**Minimum direct gaps for a set of crystals of space group P4/mmm**

Using VASP 6.6.1 with HSEsol, the minimum direct gaps were calculated for 13 crystals of space group P4/mmm, and the table below gives the values. Prior to the calculations reported here, each structure was relaxed with r2SCAN. Derived from the formula alone, the mean atomic mass is not a calculated result.

| crystal | mean atomic mass (u) | minimum direct gap (eV) |
|---|---|---|
| TaPbNO2 | 87 | 1.20 |
| TiSnPb2O6 | 68 | 2.98 |
| Ba2ZrHfO6 | 64 | 4.99 |
| NaLaHf2O6 | 61 | 5.26 |
| CsZn4P3 | 61 | 0.80 |
| Sr2ZrHfO6 | 54 | 5.32 |
| NaLaSn2O6 | 50 | 3.89 |
| K2PdCl4 | 47 | 3.10 |
| ZrAl2PbO6 | 45 | 3.89 |
| NaYSn2O6 | 45 | 4.12 |
| TiAl2PbO6 | 41 | 1.80 |
| NaScSn2O6 | 40 | 3.99 |
| K2NiCl4 | 40 | 3.38 |

With 5.32 eV, Sr2ZrHfO6 shows the largest minimum direct gap of the set, whereas CsZn4P3, at 0.80 eV, shows the smallest minimum direct gap. Within this set, the minimum direct gap and the mean atomic mass do not follow each other in any clear way. The 3 crystals that contain hafnium have a mean minimum direct gap of 5.19 eV, the others one of 2.92 eV.